Point defects in crystals that contain nickel: maximum atomic spin moment and change in volume per atom

The table lists maximum atomic spin moment and change in volume per atom for 17 point defects in crystals that contain nickel. All values were calculated with PBEsol in VASP 6.6.1.

```
crystal     crystal structure                      defect  max. spin moment of an atom (μB)  change in volume (%)
NaNiO2                   C2/m                       25% N                               0.7                 -1.65
FeCo3Ni3Pt              P-4m2  Mn-doped, cell of 32 atoms                               3.0                  0.48
BaHfAl6Ni4             P6/mmm  Co-doped, cell of 36 atoms                               0.0                 -0.17
FeNi                   P4/mmm                    12.5% Cu                               2.5                  0.68
AlNi                     R-3m                    12.5% Co                               0.4                 -0.26
MnNi3              Cu3Au type                    16.7% Al                               3.3                  4.58
GeNi2O4                spinel  Pb-doped, cell of 28 atoms                               1.5                  4.64
MnFe2Ni9               P4/mmm                    5.56% Co                               3.1                 -0.04
FeNiPdPt                 Pmmm                    12.5% Co                               3.1                 -1.16
Ni20Sn3B6               Fm-3m  Fe-doped, cell of 29 atoms                               0.0                  0.00
Nd2NiO4                I4/mmm                     12.5% N                               2.6                 -0.41
Fe2Co3Ni3               P-4m2                    16.7% Li                               2.7                  0.10
Ni                        fcc  Co-doped, cell of 27 atoms                               1.8                  0.01
MgNi2O4                I4_1/a                    12.5% Mn                               2.7                  0.55
Ni2Pt                   P-3m1                    12.5% Al                               0.6                  1.14
NiSb                NiAs type                    6.25% Fe                               0.8                 -0.22
Fe3Ni2                 P4/mmm                    16.7% Co                               2.5                 -0.44
```

Maximum atomic spin moment and change in volume per atom show no clear relation in this table. No crystal in the table exceeds Pb-doped GeNi2O4 in change in volume per atom, at 4.64 %. None falls below NaNiO2 with 25% N, at -1.65 %.